### Lattice parameter a and density for crystals of space group R-3c that contain nitrogen

The values in the table are not measured but calculated: lattice parameter a and density for 10 crystals of space group R-3c that contain nitrogen, obtained with PBEsol in VASP. Unlike the other columns, the mean atomic mass comes straight from the formula and not from the calculations.

```
crystal  a (Å)  mean atomic mass (u)  density (g/cm³)
NaS3N    6.725                  26.6            2.416
NaSe3N   5.722                  54.8            3.524
Zr3N     5.613                  71.9            6.753
Zr3N2    5.601                  60.3            7.095
Hf3N2    5.524                 112.7           13.859
Ti3N2    5.139                  34.3            5.221
NaNO3    5.114                  17.0            2.274
AgNO3    5.091                  34.0            4.439
CrMo2N3  4.832                  47.7            8.575
LiNO3    4.689                  13.8            2.423
```

Crystals with a higher density mostly have a higher mean atomic mass as well. Not every pair follows this. Although Ti3N2 has a higher density than NaSe3N (5.221 g/cm³ against 3.524 g/cm³), its mean atomic mass is lower (34.3 u against 54.8 u). Although the atoms of NaSe3N are heavier, it is the less dense of the two. The reason is that they take up more room: 25.8 Å³ per atom against 10.9 Å³ for Ti3N2. When one element is replaced by the one below it in the periodic table, the density goes up each time (Ti3N2 5.221 g/cm³, Zr3N2 7.095 g/cm³, Hf3N2 13.859 g/cm³). The highest density in the table is that of Hf3N2, at 13.859 g/cm³. At the other end stands NaNO3, with 2.274 g/cm³. Averaged over the 3 crystals that contain sodium, the density is 2.738 g/cm³, against 6.909 g/cm³ for the remaining crystals.